# Crystals of three elements, calculated elastic constant C13 and bulk modulus

Each row gives elastic constant C13 and bulk modulus for one of 11 crystals of three elements. The numbers were calculated with MACE-MPA-0+D3(BJ), using MACE 0.3.16.

| crystal | C13 (GPa) | bulk modulus (GPa) |
|---|---|---|
| Ga2SeS (P3m1) | 9.33 | 36 |
| SiSn3Se8 (P-3m1) | 9.34 | 30 |
| YIO (P4/nmm) | 11.11 | 31 |
| ZnPb3O4 (P4mm) | 16.31 | 36 |
| Ba3SnO5 (I4/mcm) | 53.76 | 66 |
| YAlS3 (R32) | 64.72 | 89 |
| AlBP2 (P-4m2) | 72.11 | 84 |
| GaAlP2 (P-4m2) | 75.24 | 93 |
| InCuO2 (R-3m) | 87.40 | 114 |
| HfSi5N8 (R-3m) | 120.39 | 284 |
| Si4SnC5 (I-4m2) | 156.16 | 207 |

The bulk modulus ranges from 30 GPa for SiSn3Se8 to 284 GPa for HfSi5N8. Crystals with a higher elastic constant C13 mostly have a higher bulk modulus as well. YIO and Ga2SeS go against this tendency. YIO has the higher elastic constant C13 (11.11 GPa against 9.33 GPa), but its bulk modulus is lower (31 GPa against 36 GPa). The 3 crystals that contain silicon have a mean bulk modulus of 174 GPa. The others average 69 GPa.